Crystals of space group I-42m that contain oxygen: mean nearest-neighbour distance and lattice parameter c

Below are 20 crystals of space group I-42m that contain oxygen with their mean nearest-neighbour distance and lattice parameter c. The values come from calculations with SevenNet-l3i5+D3(BJ), run in SevenNet.

```
crystal    mean nearest-neighbour distance (Å)   c (Å)
K3TaO8                                    1.85   7.904
Rb3TaO8                                   1.89   8.062
Zn2AlAgO4                                 1.90   8.402
InAgSi2O6                                 1.91   7.329
LuScAl2O6                                 1.93   7.279
Zr3GeO8                                   1.96  10.549
ScAl2BiO6                                 1.97   7.491
Hf3TiO8                                   1.98  10.368
LaScAl2O6                                 1.98   7.480
ZrHf2TiO8                                 1.98  10.443
Zr2HfTiO8                                 1.99  10.420
Hf3SnO8                                   2.04  10.504
NaLaTi2O6                                 2.06   7.829
Zr3HfO8                                   2.08  10.464
CaTi2PbO6                                 2.08   7.895
SrTi2PbO6                                 2.11   7.883
CaHf2PbO6                                 2.17   8.293
NaLaZr2O6                                 2.19   8.390
CaZr2PbO6                                 2.20   8.400
NaLaPb2O6                                 2.24   8.610
```

The largest value of the mean nearest-neighbour distance is 2.24 Å, for NaLaPb2O6. The smallest is 1.85 Å, for K3TaO8. The mean nearest-neighbour distance varies without a clear pattern as the lattice parameter c changes.

Whether all of these crystals can be made is not settled by these calculations. Some are only on paper.